Listed below are the lattice parameter c, elastic constant C11 and transverse speed of sound of 7 crystals of space group I-42d that contain tellurium. The values were calculated with VASP at the PBEsol level.

```json
[
  {"crystal": "LiInTe2", "c (Å)": 12.5924, "C11 (GPa)": 33.37, "transverse speed of sound (km/s)": 1.463},
  {"crystal": "InCuTe2", "c (Å)": 12.3945, "C11 (GPa)": 68.38, "transverse speed of sound (km/s)": 1.851},
  {"crystal": "GaAuTe2", "c (Å)": 12.2553, "C11 (GPa)": 72.97, "transverse speed of sound (km/s)": 1.673},
  {"crystal": "AlAuTe2", "c (Å)": 12.2361, "C11 (GPa)": 74.31, "transverse speed of sound (km/s)": 1.717},
  {"crystal": "GaAgTe2", "c (Å)": 12.1387, "C11 (GPa)": 65.69, "transverse speed of sound (km/s)": 1.734},
  {"crystal": "GaCuTe2", "c (Å)": 11.9602, "C11 (GPa)": 79.16, "transverse speed of sound (km/s)": 2.102},
  {"crystal": "CuBTe2", "c (Å)": 10.6806, "C11 (GPa)": 122.49, "transverse speed of sound (km/s)": 2.634}
]
```

The upper end of the lattice parameter c range is occupied by LiInTe2 (12.5924 Å) and the lower end by CuBTe2 (10.6806 Å). In most cases, the elastic constant C11 is lower where the lattice parameter c is larger. One counterexample is found in GaAuTe2, whose lattice parameter c is larger than that of GaAgTe2 (12.2553 Å against 12.1387 Å) while its elastic constant C11 is higher (72.97 GPa against 65.69 GPa). For the series GaCuTe2 11.9602 Å, GaAgTe2 12.1387 Å, GaAuTe2 12.2553 Å, obtained by moving one element down its group, each step is accompanied by an increase in lattice parameter c. The mean lattice parameter c is 11.6784 Å for the 3 members that contain copper and 12.3056 Å for the remainder of the set.